The table lists Debye temperature, bulk modulus, formation energy and shear modulus for 7 crystals of two elements. All values were calculated with PET-MAD-S 1.6 in UPET.

| crystal | elastic Debye temperature (K) | bulk modulus (GPa) | formation energy (eV/atom) | shear modulus (GPa) |
|---|---|---|---|---|
| Zn2Cu3 (R-3m) | 236 | 110 | −0.0190 | 22.5 |
| NbMo3 (R-3m) | 384 | 170 | −0.0429 | 83.3 |
| Ga2Au (antifluorite) | 175 | 88 | −0.2404 | 18.9 |
| In6Se7 (P2_1/m) | 199 | 39 | −0.6459 | 19.1 |
| In2Au (antifluorite) | 145 | 63 | −0.2883 | 15.2 |
| Nb2Mo3 (I4/mmm) | 342 | 151 | −0.0468 | 64.9 |
| YSn3 (Cu3Au type) | 134 | 56 | −0.4031 | 9.9 |

The formation energy spans from −0.6459 eV/atom for In6Se7 to −0.0190 eV/atom for Zn2Cu3. Sorting by formation energy roughly sorts by bulk modulus too. The crystals with a higher formation energy mostly show a higher bulk modulus. Zn2Cu3 goes against this trend. Its formation energy is higher than that of NbMo3, −0.0190 eV/atom against −0.0429 eV/atom. Yet its bulk modulus is lower, 110 GPa against 170 GPa.